**Computed elastic constant C12, mean nearest-neighbour distance and longitudinal speed of sound of selected crystals that contain molybdenum**

Listed below are the elastic constant C12, mean nearest-neighbour distance and longitudinal speed of sound of 8 crystals that contain molybdenum. All values were calculated at the PET-MAD-S 1.6 level, with UPET used throughout.

| crystal | structure | C12 (GPa) | mean nearest-neighbour distance (Å) | longitudinal speed of sound (km/s) |
|---|---|---|---|---|
| NbMo2 | I4/mmm | 98.97 | 2.75 | 5.3 |
| WMoSi2Ge2 | P4mm | 103.75 | 2.61 | 6.4 |
| MoSn3S8 | R-3m | 22.36 | 2.50 | 4.2 |
| HfMoCN | R3m | 189.18 | 2.19 | 6.2 |
| TiMo3CN3 | P3m1 | 157.94 | 2.15 | 7.6 |
| VMoC2 | P4/mmm | 262.76 | 2.13 | 8.0 |
| TiMoCN | R3m | 188.83 | 2.12 | 8.0 |
| VMoC2 | R-3m | 150.16 | 2.11 | 7.9 |

The longitudinal speed of sound and the mean nearest-neighbour distance are found to change in opposite directions in most cases. VMoC2 (P4/mmm) goes against this: its longitudinal speed of sound is higher than that of VMoC2 (R-3m) (8.0 km/s against 7.9 km/s), yet its mean nearest-neighbour distance is larger (2.13 Å against 2.11 Å). The mean nearest-neighbour distance ranges from 2.11 Å for VMoC2 (R-3m) to 2.75 Å for NbMo2.